The table below lists maximum shift of a host atom and outward shift of the neighbours for 9 gallium vacancies. All values were calculated with PET-OMat-S+D3(BJ) in UPET.

```json
[
  {"crystal": "GaInN2", "crystal structure": "I-42d", "defect": "Ga vacancy, cell of 31 atoms", "max. shift of a host atom (Å)": 0.27, "mean outward shift of neighbours (Å)": 0.27},
  {"crystal": "YGa9In2N12", "crystal structure": "P1", "defect": "Ga vacancy (site 4 of 9), cell of 23 atoms", "max. shift of a host atom (Å)": 0.28, "mean outward shift of neighbours (Å)": 0.12},
  {"crystal": "AlGa2As3", "crystal structure": "P3m1", "defect": "Ga vacancy (site 1 of 2), cell of 23 atoms", "max. shift of a host atom (Å)": 0.31, "mean outward shift of neighbours (Å)": -0.19},
  {"crystal": "Ga5BAs6", "crystal structure": "Pmm2", "defect": "Ga vacancy (site 2 of 3), cell of 23 atoms", "max. shift of a host atom (Å)": 0.33, "mean outward shift of neighbours (Å)": -0.27},
  {"crystal": "AlGa3Sb4", "crystal structure": "Pmm2", "defect": "Ga vacancy (site 2 of 2), cell of 31 atoms", "max. shift of a host atom (Å)": 0.40, "mean outward shift of neighbours (Å)": -0.39},
  {"crystal": "Al3Ga3AsP5", "crystal structure": "P3m1", "defect": "Ga vacancy (site 3 of 3), cell of 35 atoms", "max. shift of a host atom (Å)": 0.47, "mean outward shift of neighbours (Å)": -0.20},
  {"crystal": "GaCuI4", "crystal structure": "I-4", "defect": "Ga vacancy, cell of 29 atoms", "max. shift of a host atom (Å)": 0.50, "mean outward shift of neighbours (Å)": -0.35},
  {"crystal": "GaInP2", "crystal structure": "P3m1", "defect": "Ga vacancy, cell of 35 atoms", "max. shift of a host atom (Å)": 0.52, "mean outward shift of neighbours (Å)": -0.21},
  {"crystal": "GaSe", "crystal structure": "–", "defect": "Ga vacancy, sheet, cell of 35 atoms", "max. shift of a host atom (Å)": 1.19, "mean outward shift of neighbours (Å)": -0.62}
]
```

In this set, the maximum shift of a host atom spans 0.27 Å (the Ga vacancy in GaInN2) to 1.19 Å (the Ga vacancy in GaSe). As a general tendency, the maximum shift of a host atom is smaller in crystals whose outward shift of the neighbours is larger. Compare the Ga vacancy in GaInP2 and the Ga vacancy in AlGa3Sb4: the outward shift of the neighbours is larger for the Ga vacancy in GaInP2 (-0.21 Å against -0.39 Å), while the maximum shift of a host atom of the Ga vacancy in GaInP2 is larger (0.52 Å against 0.40 Å).